The values of density and mean nearest-neighbour distance shown here for 13 crystals of space group Pmmn were obtained from calculations with r2SCAN, run in VASP. The mean atomic mass is not a result of the calculations, but follows directly from the chemical formula.

| crystal | density (g/cm³) | mean nearest-neighbour distance (Å) | mean atomic mass (u) |
|---|---|---|---|
| V2O5 | 3.44 | 1.6969 | 25.98 |
| ZrTiSi4 | 4.49 | 2.5298 | 41.91 |
| Zn2SeS | 5.74 | 2.5416 | 60.45 |
| Ti2NbN3 | 6.42 | 2.1225 | 38.44 |
| Cd2SeS | 6.43 | 2.7449 | 83.96 |
| AlAg | 6.87 | 2.7048 | 67.43 |
| ZrNbN2 | 7.78 | 2.2315 | 53.04 |
| NbNi3 | 9.19 | 2.5054 | 67.25 |
| Hg2SeS | 9.45 | 2.7608 | 128.05 |
| Ag3Sb | 9.51 | 2.9541 | 111.34 |
| VPdPt | 13.64 | 2.6743 | 117.48 |
| Au3Pb | 15.57 | 2.8786 | 199.53 |
| Au3Pd | 17.13 | 2.8315 | 174.33 |

On the whole, mean nearest-neighbour distance and mean atomic mass rise together in this table: where the mean nearest-neighbour distance is larger, the mean atomic mass is mostly higher too. The tendency does not hold for Cd2SeS and VPdPt. Although the mean nearest-neighbour distance of Cd2SeS is larger (2.7449 Å compared with 2.6743 Å), its mean atomic mass of 83.96 u is lower than the 117.48 u of VPdPt. Of all the entries, Ag3Sb reaches the largest mean nearest-neighbour distance and V2O5 the smallest, with 2.9541 Å and 1.6969 Å respectively. The series Zn2SeS 2.5416 Å, Cd2SeS 2.7449 Å, Hg2SeS 2.7608 Å differs in a single element, taken from successive rows of one group, and its mean nearest-neighbour distance grows with every step.